The gap between filled and empty levels and change in volume per atom given below for 13 point defects in crystals that contain oxygen come from calculations with r2SCAN in the unnamed code.

```
crystal    crystal structure                      defect  gap between filled and empty levels (eV)  change in volume (%)
Ca3GeO                 Pm-3m  Sb-doped, cell of 40 atoms                                       0.0                 0.533
BaTiO3                   R3m  Cs-doped, cell of 35 atoms                                       0.0                 1.573
SrSnO3                  Pnma                      25% In                                       0.0                 2.141
CdSbO3                    R3  Ga-doped, cell of 40 atoms                                       0.0                -1.471
Mg2ZnCdO4               P3m1   F-doped, cell of 32 atoms                                       0.0                 1.746
Zn2SiO4                I-42d   B-doped, cell of 42 atoms                                       0.0                -2.825
BiFeO3                   R3c  Be-doped, cell of 40 atoms                                       0.0                -1.181
SnO2                    Pbcn  As-doped, cell of 24 atoms                                       0.0                 8.859
TiO2                P4_2/mnm  Cr-doped, cell of 24 atoms                                       0.5                -1.161
Al2O3                   C2/m  Ge-doped, cell of 60 atoms                                       1.0                 1.077
LaNbO4                I4_1/a                      10% Ce                                       1.0                -0.263
RbReO4                I4_1/a  Tc-doped, cell of 48 atoms                                       4.1                -0.062
LaAlO3                  R-3c  Lu-doped, cell of 40 atoms                                       4.7                -0.810
```

Across this set, knowing the change in volume per atom of a crystal says little about its gap between filled and empty levels. Of all the crystals listed, As-doped SnO2 has the largest change in volume per atom (8.859 %) and B-doped Zn2SiO4 the smallest (-2.825 %).